# Computed formation energy and mean nearest-neighbour distance of crystals of space group Pmm2

The following table collects the calculated formation energy and mean nearest-neighbour distance of 16 crystals of space group Pmm2. The calculations were carried out in VASP at the PBE level. The mean atomic mass is determined by the formula alone and requires no calculation.

| crystal | formation energy (eV/atom) | mean atomic mass (u) | mean nearest-neighbour distance (Å) |
|---|---|---|---|
| Nb3Co2NiRu6 | -0.170 | 88 | 2.67 |
| Ga2In2Sb3As | -0.148 | 101 | 2.67 |
| TaWMo2As4 | -0.198 | 107 | 2.57 |
| Co3Ni3Sn2 | -0.023 | 74 | 2.55 |
| Co3Ir | 0.014 | 92 | 2.52 |
| MnCoNiPd | -0.011 | 70 | 2.50 |
| AlInAsP | -0.377 | 62 | 2.48 |
| Al5GaAs3P3 | -0.520 | 44 | 2.42 |
| ZrCo3Si4 | -0.382 | 48 | 2.38 |
| AlBSbAs | 0.166 | 59 | 2.31 |
| GaBSbAs | 0.176 | 69 | 2.31 |
| InBBiP | 0.215 | 91 | 2.25 |
| YScGaInN4 | -0.773 | 47 | 2.23 |
| Y2ScAlN4 | -1.429 | 38 | 2.10 |
| KScHf2O6 | -3.121 | 54 | 2.08 |
| ZrNb3O8 | -2.676 | 41 | 1.95 |

The formation energy and the mean atomic mass tend to rise together across the table. A counterexample is provided by GaBSbAs and TaWMo2As4. The formation energy is 0.176 eV/atom for GaBSbAs and -0.198 eV/atom for TaWMo2As4, so that of GaBSbAs is higher. The mean atomic mass is 69 u for GaBSbAs and 107 u for TaWMo2As4, so that of GaBSbAs is lower. With respect to the formation energy, the extremes are InBBiP at 0.215 eV/atom and KScHf2O6 at -3.121 eV/atom. Averaged over the 3 crystals that contain scandium, the formation energy is -1.774 eV/atom, compared with -0.303 eV/atom for the others.